For this exercise I calculated the band gap, density and lattice parameter b of 9 crystals of space group Fmm2 that contain gallium with PBEsol, running Quantum ESPRESSO, and collected the results in the table below.

```
crystal        band gap (eV)  density (g/cm³)  b (Å)
Zr3HfGa2                 0.0            8.377   9.29
ZrHf3Ga2                 0.0           11.007   9.40
Ga6Cu2AsP3Te4            0.2            5.375   8.08
Al2GaInSb2As2            0.2            4.862   8.51
Al2Ga2Sb3As              0.3            4.839   8.51
Y2Sc4GaInN8              0.6            5.649   9.11
AlGaIn2As2P2             0.7            4.660   8.17
Al2GaIn5P8               1.2            4.211   8.07
Al2Ga2AsP3               1.3            3.594   7.79
```

Of all entries, ZrHf3Ga2 has the largest lattice parameter b, at 9.40 Å, and Al2Ga2AsP3 the smallest, at 7.79 Å. As a rule, where the density is higher, the lattice parameter b is larger too. Among the exceptions I count Ga6Cu2AsP3Te4 and Al2Ga2Sb3As. Here the crystal with the higher density, Ga6Cu2AsP3Te4 (5.375 g/cm³ against 4.839 g/cm³), has the smaller lattice parameter b (8.08 Å against 8.51 Å). Among the 4 crystals that contain phosphorus, the lattice parameter b averages 8.03 Å. The remaining crystals average 8.96 Å. These results do not show that every crystal here can be made, and a few exist only on paper.